For 11 films that contain iron, the density of states near the Fermi level and net spin moment per atom were calculated with r2SCAN, using the unnamed code, and are collected in the table. The crystal structures had been relaxed beforehand with PBE.

| crystal | crystal structure | film | DOS within 0.2 eV of the Fermi level (states/eV per atom) | net moment per atom (μB) |
|---|---|---|---|---|
| Fe3Ge(111) | Cu3Au type | 4.2 Å | 1.18 | 2.05 |
| MnFe3(010) | Cmmm | 6.0 Å | 1.01 | 2.97 |
| AlFe6AsN2(100) | I-42m | 10.4 Å | 0.74 | 1.33 |
| FeNi(101) | P4/mmm | 8.2 Å | 0.74 | 1.82 |
| Fe3Ni2Sb10(001) | – | 8 Å, Ni at the surface | 0.70 | 0.34 |
| Fe2Ni9Pt(0001) | P-3m1 | 12.4 Å | 0.70 | 1.11 |
| KFe2As2(101) | I4/mmm | 7.2 Å | 0.65 | 1.06 |
| FeGe(001) | P2_13 | 9.3 Å | 0.64 | 1.10 |
| Mn2Fe3Ni5(101) | – | 10 Å, Mn at the surface | 0.63 | 1.97 |
| TiFeB2(100) | Pmn2_1 | 7.5 Å | 0.50 | 0.32 |
| MnFeB8(110) | P2/m | 7.5 Å | 0.22 | 0.13 |

In general, the density of states near the Fermi level is higher where the net spin moment per atom is larger. Not all crystals follow this pattern. For Mn2Fe3Ni5(101), the net spin moment per atom is 1.97 μB and thus larger than the 0.34 μB of Fe3Ni2Sb10(001), while the density of states near the Fermi level of Mn2Fe3Ni5(101) (0.63 states/eV per atom) is lower than that of Fe3Ni2Sb10(001) (0.70 states/eV per atom).